## Minimum direct gap, mean nearest-neighbour distance and effective hole mass for crystals of space group P2: calculated values

Below, the minimum direct gap, mean nearest-neighbour distance and effective hole mass are listed for 7 crystals of space group P2. These values were obtained from calculations with r2SCAN in the unnamed plane-wave code. The mean atomic mass is not a result of the calculations but follows directly from the formula.

```
crystal,minimum direct gap (eV),mean nearest-neighbour distance (Å),hole mass (mₑ),mean atomic mass (u)
ZrTi3O8,3.173,1.8905,2.171,30.23
Hf3SnS8,0.825,2.5153,0.406,75.89
Hg6TeSe3S2,0.908,2.4867,0.858,136.01
SnSiO4,2.902,1.7106,5.252,35.13
TaNbBi2O8,2.707,2.0017,0.863,68.32
Cd6TeSe3S2,0.533,2.6303,0.497,91.92
TaNbIn2O8,4.082,1.9587,1.996,52.62
```

Where the mean nearest-neighbour distance is larger, the effective hole mass is mostly smaller. An exception is seen with Cd6TeSe3S2 and Hf3SnS8: Cd6TeSe3S2 has the larger mean nearest-neighbour distance (2.6303 Å against 2.5153 Å), yet its effective hole mass (0.497 mₑ) is larger than that of Hf3SnS8 (0.406 mₑ). The 3 crystals that contain sulfur have a mean effective hole mass of 0.587 mₑ, and the others one of 2.571 mₑ. Of all crystals listed, SnSiO4 has the largest effective hole mass, at 5.252 mₑ, and Hf3SnS8 the smallest, at 0.406 mₑ.